Surface energy and band gap for a set of films that contain aluminium

This data set holds 8 films that contain aluminium with their surface energy and band gap, all calculated with LDA using the unnamed plane-wave code.

| crystal | crystal structure | film | surface energy (J/m²) | band gap (eV) |
|---|---|---|---|---|
| TiAlO3(11-20) | R3c | 7.4 Å | 1.8 | 0.0 |
| HfAl3(100) | I4/mmm | 7.9 Å | 1.9 | 0.0 |
| Al2InBSb4(11-20) | R3m | 8.4 Å | 0.5 | 0.6 |
| Al2CoNi(110) | P4/mmm | 11.9 Å | 2.1 | 0.0 |
| Al3Ru2(001) | I4/mmm | 14.3 Å | 1.4 | 0.0 |
| AlAs(10-10) | wurtzite | 6.9 Å | 0.8 | 1.5 |
| Al5Ag(001) | P2/m | 20.8 Å | 1.0 | 0.0 |
| Al2GaP3(11-20) | P3m1 | 5.8 Å | 1.1 | 0.4 |

The surface energy ranged from 0.5 J/m² for Al2InBSb4(11-20) to 2.1 J/m² for Al2CoNi(110). In most pairs of crystals, the one with the higher surface energy had the smaller band gap. AlAs(10-10) and Al2InBSb4(11-20) did not fit this. The surface energy of AlAs(10-10) was higher (0.8 J/m² against 0.5 J/m²), but its band gap, 1.5 eV, was larger than the 0.6 eV of Al2InBSb4(11-20).